## Crystals that contain barium: density, volume per atom and minimum optical phonon frequency

All values below are calculated results, not measurements: density, volume per atom and minimum optical phonon frequency of 11 crystals that contain barium, obtained with MACE-MPA-0 using MACE 0.3.16.

| crystal | density (g/cm³) | volume per atom (Å³) | min. optical phonon at Γ (cm⁻¹) |
|---|---|---|---|
| BaBe3O4 (P-62c) | 4.269 | 11.1 | 80.7 |
| BaCd3S4 (Pm-3m) | 5.103 | 24.5 | -73.4 |
| Ba6SiTeN2 (P-6m2) | 5.221 | 32.0 | -50.9 |
| BaSrSn2Se6 (Imm2) | 5.228 | 29.7 | -46.2 |
| Ba2VSiO6 (P4/mmm) | 6.183 | 12.1 | -335.3 |
| Ba3VRhO7 (I4mm) | 6.350 | 14.8 | -249.6 |
| Ba3ZrSn2O9 (P4/mmm) | 6.561 | 14.9 | 69.0 |
| Ba3HfTi2O9 (Cmmm) | 6.711 | 13.7 | -283.8 |
| Ba2YTaO6 (P4/mmm) | 6.737 | 15.8 | -232.5 |
| BaSn2PbO6 (I-42m) | 7.877 | 14.3 | -82.1 |
| BaSr2Ta3O9 (Cmmm) | 8.119 | 13.6 | 60.9 |

Knowing the minimum optical phonon frequency of a crystal here tells you little about its density. Minimum optical phonon frequency ranges from -335.3 cm⁻¹ for Ba2VSiO6 to 80.7 cm⁻¹ for BaBe3O4. In this table an imaginary frequency is listed as a negative number. Any such entry shows that the structure, as given, is not stable.